The data set contains 13 crystals of space group R-3m. For each, the formation energy and volume per atom were calculated with PBEsol, using Quantum ESPRESSO 7.5.

```
crystal	formation energy (eV/atom)	volume per atom (Å³)
LiAl2CuPd4	-0.72	13.3
TiMo2B6	-0.63	8.5
Ba2N	-0.53	33.6
Ti4C3N	-1.21	9.7
Co3RuSi8	-0.50	13.0
ZnSnN2	0.15	11.2
MgZn3Ge2O8	-1.79	10.3
GaN	-0.08	11.9
YAlN2	-1.40	11.3
ScInN2	-0.95	11.8
Zn2AlGa3O8	-2.07	10.2
Cs2MgS2O6	-1.90	16.6
SrHfN2	-1.56	14.0
```

No systematic connection between the volume per atom and the formation energy is apparent in these data. Users should be aware that some crystals in this set exist only on paper, and that calculations of this kind do not show whether every crystal can be made.